The table lists elastic constant C44 and effective electron mass for 15 crystals that contain lithium. All values were calculated with PBEsol in the unnamed code.

\begin{tabular}{lrrr}
\hline
crystal & structure & C44 (GPa) & electron mass (mₑ) \\
\hline
LiCuS & P4\_2/mmc & 45 & 0.10 \\
Na2LiCuS2 & P-6m2 & 20 & 0.14 \\
LiAl2AgTe4 & I-4 & 20 & 0.17 \\
LiCuS & half-Heusler & 52 & 0.19 \\
LiMg4B3N6 & Im-3m & 36 & 0.29 \\
Li6CdBr8 & Fm-3m & 17 & 0.35 \\
Li2WGeO6 & P4/m & 94 & 0.38 \\
Li2InBS4 & I-4 & 35 & 0.41 \\
Li5BrCl4 & I4/mmm & 24 & 0.44 \\
Sr3LiAsO6 & R-3c & 47 & 0.45 \\
LiScCo4Se8 & F-43m & 33 & 0.47 \\
LiAgB2Se4 & I-4 & 35 & 0.57 \\
LiPbBO4 & I-4 & 40 & 0.59 \\
Li2TaNbO6 & R-3 & 111 & 0.61 \\
Li2CuPS4 & I-4 & 30 & 1.24 \\
\hline
\end{tabular}

The elastic constant C44 and the effective electron mass vary independently of each other in this set, as far as can be seen. At 1.24 mₑ, the effective electron mass of Li2CuPS4 is the largest in the table. The smallest is that of LiCuS (P4_2/mmc), at 0.10 mₑ.